## Table of surface energy, work function and mean nearest-neighbour distance: films with (11-20) faces that contain nitrogen

The table lists surface energy, work function and mean nearest-neighbour distance for 8 films with (11-20) faces that contain nitrogen, calculated with LDA in VASP 6.6.1.

```
crystal        crystal structure   film  surface energy (J/m²)  work function (eV)  mean nearest-neighbour distance (Å)
B2PN(11-20)                  R3m  4.3 Å                  1.267                5.71                                 1.60
HfNbN2(11-20)              P-3m1  4.5 Å                  2.957                4.13                                 2.04
ZrMoCN(11-20)               P3m1  7.5 Å                  2.998                3.97                                 2.09
HfNbCN(11-20)                R3m  4.7 Å                  3.472                4.01                                 2.14
TaNbN2(11-20)              P-6m2  5.8 Å                  3.447                4.43                                 2.09
TaWN2(11-20)                P3m1  9.0 Å                  1.538                4.48                                 1.99
MoN(11-20)              P6_3/mmc  5.6 Å                  2.831                4.49                                 2.06
TiMoN2(11-20)              P-3m1  9.9 Å                  2.963                3.77                                 2.06
```

The work function is mostly smaller where the surface energy is higher. Against this tendency, the surface energy of HfNbCN(11-20) exceeds that of TiMoN2(11-20) (3.472 J/m² against 2.963 J/m²), while its work function is larger: 4.01 eV against 3.77 eV. Work function ranges from 3.77 eV for TiMoN2(11-20) to 5.71 eV for B2PN(11-20).